In this round I calculated minimum direct gaps for 10 crystals that contain tungsten using VASP 6.6.1 with HSEsol, and I list the values here. The starting point was a set of structures relaxed earlier with rVV10. The mean atomic mass in the table is not a calculated result. It follows directly from the formula of each crystal.

| crystal | mean atomic mass (u) | minimum direct gap (eV) |
|---|---|---|
| WTe2 (P6_3/mmc) | 146.3 | 1.364 |
| W3MoTe8 (P-6m2) | 139.0 | 1.245 |
| W2Te3Se (P3m1) | 138.2 | 1.174 |
| WMoTe4 (P-6m2) | 131.7 | 1.294 |
| WMoTe4 (Cm) | 131.7 | 1.389 |
| WMo3Te8 (Pmm2) | 124.4 | 1.210 |
| W3MoSe8 (P-6m2) | 106.6 | 1.664 |
| WMoSe4 (P-6m2) | 99.3 | 1.701 |
| W3MoSe2S6 (P3m1) | 83.1 | 1.374 |
| WMoS4 (P-6m2) | 68.0 | 1.971 |

I see a general tendency for a higher mean atomic mass to go with a smaller minimum direct gap. I note an exception in WTe2 compared with WMo3Te8: its mean atomic mass is higher (146.3 u versus 124.4 u), while its minimum direct gap is larger (1.364 eV versus 1.210 eV).

Another exception comes from W3MoSe8 and W3MoSe2S6. Although W3MoSe8 has the higher mean atomic mass of the two (106.6 u versus 83.1 u), its minimum direct gap (1.664 eV) is larger than that of W3MoSe2S6 (1.374 eV). I split the table: the mean minimum direct gap is 1.279 eV for the 6 crystals that contain tellurium and 1.677 eV for the remaining ones.